Crystals that contain yttrium: calculated static permittivity, refractive index and Poisson's ratio

The following table gives calculated values of static permittivity, refractive index and Poisson's ratio for 10 crystals that contain yttrium. The calculations were carried out in the unnamed plane-wave code at the PBEsol level.

```
crystal,structure,static relative permittivity,long-wavelength refractive index,Poisson's ratio
Y2ScGaN4,Pm,15.46,2.7,0.36
Y2Si2O7,C2/m,9.20,1.8,0.32
Y2ScCuAg2O6,C2,12.28,2.3,0.37
YScGaN3,P3m1,50.31,3.1,0.32
Y2Au2SO3,Pm,15.55,2.5,0.34
YAlInN3,P3m1,40.08,2.9,0.29
YNbO4,C2/c,20.61,2.2,0.31
Y2O3,R-3c,15.83,2.1,0.31
YCuO2,R-3m,11.08,2.2,0.37
Na3Y2ScO6,C2/m,15.87,1.9,0.24
```

A close match in static permittivity between Y2O3 and Na3Y2ScO6, 15.83 compared with 15.87, does not carry over to the Poisson's ratio, which is 0.31 for the former and 0.24 for the latter. On the whole, the Poisson's ratio is lower where the static permittivity is higher, even if not every pair of crystals follows this pattern. An exception to the trend appears when YScGaN3 is compared with Na3Y2ScO6. The static permittivity of YScGaN3, 50.31, is higher than that of Na3Y2ScO6, 15.87, and still its Poisson's ratio is higher, 0.32 against 0.24. A second departure from this tendency appears for Y2ScGaN4 and Y2Si2O7: although Y2ScGaN4 has the higher static permittivity (15.46 against 9.20), its Poisson's ratio of 0.36 is higher than the 0.32 found for Y2Si2O7.